Lattice parameter a, band gap, formation energy and density of crystals of space group I4/m

Using the unnamed code at the r2SCAN+D3(BJ)-ATM level, the lattice parameter a, band gap, formation energy and density were computed for 7 crystals of space group I4/m, and the table below reports them.

```
crystal,a (Å),band gap (eV),formation energy (eV/atom),density (g/cm³)
Sr2ZrTiO6,5.628,3.1,-3.5565,5.316
Mg4VO5,6.662,1.6,-2.8467,4.035
YSc4N5,7.225,0.4,-2.1665,4.696
Sc4InN5,7.152,1.3,-1.7795,5.245
Sc5As4Se,8.613,0.0,-1.7328,4.962
NbCl5,8.001,2.0,-1.4539,2.823
V5S4,8.891,0.0,-1.1259,5.105
```

Averaged over the 3 crystals that contain scandium, the band gap is 0.6 eV. For the rest of the table the mean is 1.7 eV. Across the table, crystals with a larger band gap mostly have a smaller lattice parameter a, although the link is not strict. The tendency does not hold for NbCl5 and Sc4InN5. Here the crystal with the larger band gap is NbCl5 (2.0 eV against 1.3 eV), but the lattice parameter a of NbCl5 (8.001 Å) is larger than that of Sc4InN5 (7.152 Å).